## A comparison of surface energy, band gap and electron affinity for films that contain sulfur

For this report, the surface energy, band gap and electron affinity of 14 films that contain sulfur were calculated with PBE using VASP, and the results are collected in the following table.

```json
[
  {"crystal": "HfSnS4(110)", "crystal structure": "I4_1/a", "film": "8.8 Å", "surface energy (J/m²)": 0.2, "band gap (eV)": 1.00, "electron affinity (eV)": 5.00},
  {"crystal": "Cd2SeS(11-20)", "crystal structure": "R-3m", "film": "8.0 Å", "surface energy (J/m²)": 0.4, "band gap (eV)": 0.27, "electron affinity (eV)": 4.91},
  {"crystal": "CdS(11-20)", "crystal structure": "wurtzite", "film": "12.6 Å", "surface energy (J/m²)": 0.3, "band gap (eV)": 1.63, "electron affinity (eV)": 4.44},
  {"crystal": "CdZnS2(10-10)", "crystal structure": "P6_3mc", "film": "10.4 Å", "surface energy (J/m²)": 0.4, "band gap (eV)": 1.24, "electron affinity (eV)": 4.43},
  {"crystal": "InAgS2(110)", "crystal structure": "I-42d", "film": "6.3 Å", "surface energy (J/m²)": 0.3, "band gap (eV)": 1.49, "electron affinity (eV)": 4.38},
  {"crystal": "ScAgS2(11-20)", "crystal structure": "R3m", "film": "5.6 Å", "surface energy (J/m²)": 0.5, "band gap (eV)": 1.60, "electron affinity (eV)": 4.05},
  {"crystal": "Zn3HgS4(010)", "crystal structure": "Cm", "film": "5.9 Å", "surface energy (J/m²)": 0.3, "band gap (eV)": 2.08, "electron affinity (eV)": 3.99},
  {"crystal": "Ag2S(100)", "crystal structure": "Cmcm", "film": "9.2 Å", "surface energy (J/m²)": 0.1, "band gap (eV)": 1.86, "electron affinity (eV)": 3.92},
  {"crystal": "Cd5Se4S(11-20)", "crystal structure": "R3m", "film": "4.3 Å", "surface energy (J/m²)": 0.2, "band gap (eV)": 1.92, "electron affinity (eV)": 3.89},
  {"crystal": "GeSnTeS(11-20)", "crystal structure": "R3m", "film": "4.2 Å", "surface energy (J/m²)": 0.1, "band gap (eV)": 1.06, "electron affinity (eV)": 3.77},
  {"crystal": "Zn4CdTe4S(100)", "crystal structure": "Imm2", "film": "6.5 Å", "surface energy (J/m²)": 0.3, "band gap (eV)": 1.75, "electron affinity (eV)": 3.66},
  {"crystal": "KSbS2(001)", "crystal structure": "C2/c", "film": "5.9 Å", "surface energy (J/m²)": 0.1, "band gap (eV)": 1.52, "electron affinity (eV)": 3.37},
  {"crystal": "Be3CdTe2S2(11-20)", "crystal structure": "R3m", "film": "3.9 Å", "surface energy (J/m²)": 0.2, "band gap (eV)": 2.65, "electron affinity (eV)": 3.28},
  {"crystal": "Ca3Se2S(11-20)", "crystal structure": "P-6m2", "film": "8.2 Å", "surface energy (J/m²)": 0.7, "band gap (eV)": 2.33, "electron affinity (eV)": 2.53}
]
```

In most cases, the crystals with a larger electron affinity are the ones whose band gap is smaller, so the two properties tend to change in opposite directions. When CdS(11-20) and GeSnTeS(11-20) are compared, the tendency is reversed: CdS(11-20) has the larger electron affinity, 4.44 eV against 3.77 eV, yet its band gap is larger, 1.63 eV against 1.06 eV. At 2.65 eV, the band gap of Be3CdTe2S2(11-20) is the largest in the table, whereas Cd2SeS(11-20) has the smallest band gap, with 0.27 eV.